Results for arsenic-doped crystals that contain oxygen: substitution energy and gap between filled and empty levels

Calculations with PBE in CP2K give the substitution energy and gap between filled and empty levels for each of the 6 arsenic-doped crystals that contain oxygen in the table.

```
crystal    crystal structure                      defect  substitution energy (eV)  gap between filled and empty levels (eV)
GaPO4                    I-4  As-doped, cell of 30 atoms                      4.23                                      4.05
ZrSO                  P4/nmm  As-doped, cell of 24 atoms                      2.59                                      0.00
CuBiSeO               P4/nmm  As-doped, cell of 32 atoms                      0.91                                      0.00
Sc2O3                   R-3c  As-doped, cell of 40 atoms                      8.56                                      0.73
Li8S3O                 Pm-3m  As-doped, cell of 48 atoms                      4.03                                      0.00
Li2TaNbO6                 R3  As-doped, cell of 40 atoms                      6.39                                      0.69
```

The highest substitution energy belongs to As-doped Sc2O3, at 8.56 eV. The lowest substitution energy belongs to As-doped CuBiSeO, at 0.91 eV. As a tendency, a larger gap between filled and empty levels goes with a higher substitution energy. A few crystals may depart from it. Compare As-doped GaPO4 with As-doped Sc2O3: the gap between filled and empty levels is larger for As-doped GaPO4 (4.05 eV) than for As-doped Sc2O3 (0.73 eV), while the substitution energy of As-doped GaPO4 (4.23 eV) is lower than that of As-doped Sc2O3 (8.56 eV). This is an exception to the tendency.

Each defect is neutral, and its energy is counted for atoms exchanged with the pure elements.